### Crystals of three elements: transverse speed of sound, longitudinal speed of sound and density

This table holds the transverse speed of sound, longitudinal speed of sound and density of 15 crystals of three elements. The numbers come from MACE-MPA-0 calculations run in MACE.

```
crystal                    transverse speed of sound (km/s)  longitudinal speed of sound (km/s)  density (g/cm³)
Al5BO (C2)                                            3.541                               6.709             2.18
Al5P4N (R3m)                                          4.043                               7.967             2.43
Al6PN5 (Cm)                                           5.285                               9.537             3.01
VSiC2 (P3m1)                                          4.351                               8.320             3.87
Lu2CdS4 (spinel)                                      1.959                               4.082             5.68
Ge3Sn9O16 (C222)                                      1.877                               3.907             5.81
FeSiAs (half-Heusler)                                 1.175                               4.401             6.27
Al4NiPt (I422)                                        2.825                               5.594             6.58
CsSbO3 (cubic perovskite)                             3.233                               5.252             6.84
LuYO3 (C2/m)                                          2.550                               5.323             7.79
Ce2HfO6 (Immm)                                        2.846                               5.947             8.07
TaPO (P2_1/c)                                         2.071                               4.338             8.76
LuTaO4 (Pc)                                           2.590                               4.973             9.43
Fe3Mo3Sn2 (R-3m)                                      1.697                               4.769             9.65
Co2WMo (Cmmm)                                         2.843                               5.724            12.68
```

Crystals with a higher transverse speed of sound tend to have a higher longitudinal speed of sound as well. The trend is not strict. For Lu2CdS4 the transverse speed of sound is 1.959 km/s, for FeSiAs it is 1.175 km/s. So Lu2CdS4 has the higher transverse speed of sound. But the longitudinal speed of sound of Lu2CdS4 (4.082 km/s) is lower than that of FeSiAs (4.401 km/s).